For each of 7 point defects in crystals that contain nitrogen the table gives maximum atomic spin moment and maximum gap near the Fermi level from r2SCAN+D4 calculations run in VASP. Before the property calculations, each structure was relaxed with PBE.

```
crystal,crystal structure,defect,max. spin moment of an atom (μB),max. gap near the Fermi level (eV)
Si2N2O,Cmc2_1,"Si vacancy, cell of 29 atoms",0.64,3.935
SiC2N4,Pn-3m,"Al-doped, cell of 28 atoms",0.22,3.405
Si3N4,I-43d,6.25% C,0.39,2.362
Ga3AlN4,P-43m,"Al vacancy, cell of 31 atoms",0.48,1.329
Li3N,P6/mmm,"C-doped, +1% biaxial strain in the (0001) plane, cell of 32 atoms",0.36,0.759
Al3Ga2InN6,P3m1,"Al interstitial, cell of 49 atoms",0.12,0.587
Ga5InN6,Pm,"Ga vacancy (site 2 of 5), cell of 23 atoms",0.53,0.384
```

The table shows no clear relation between maximum atomic spin moment and maximum gap near the Fermi level. The 3 crystals that contain silicon have a mean maximum gap near the Fermi level of 3.234 eV, the others one of 0.765 eV.